### Debye temperature, formation energy, density of states near the Fermi level and density computed for crystals that contain hafnium

The data set contains 8 crystals that contain hafnium. For each, the Debye temperature, formation energy, density of states near the Fermi level and density were calculated with r2SCAN, using the unnamed plane-wave code.

\begin{tabular}{lrrrrr}
\hline
crystal & structure & elastic Debye temperature (K) & formation energy (eV/atom) & DOS within 0.2 eV of the Fermi level (states/eV per atom) & density (g/cm³) \\
\hline
HfVMo2 & P2/m & 305 & 0.057 & 1.050 & 10.75 \\
HfVSi2 & Pmmm & 386 & -0.306 & 0.631 & 7.87 \\
HfTiSi2Ge2 & F222 & 482 & -0.416 & 0.329 & 7.45 \\
HfTiSi4 & F222 & 566 & -0.480 & 0.317 & 6.23 \\
HfSi2 & Cmcm & 456 & -0.562 & 0.218 & 8.02 \\
Hf3Al2WC2 & P3m1 & 445 & -0.612 & 0.280 & 10.66 \\
HfTi3Al2C2 & P3m1 & 613 & -0.796 & 0.327 & 5.70 \\
Zr3HfN4 & I4/mmm & 617 & -1.930 & 0.305 & 8.83 \\
\hline
\end{tabular}

Of the crystals listed, Zr3HfN4 has the highest Debye temperature (617 K) and HfVMo2 the lowest (305 K). A higher Debye temperature goes, for most of the crystals, with a lower formation energy. HfTiSi2Ge2 and Hf3Al2WC2 run against the tendency: with a Debye temperature of 482 K against 445 K, HfTiSi2Ge2 has the higher Debye temperature, whereas its formation energy, -0.416 eV/atom against -0.612 eV/atom, is higher.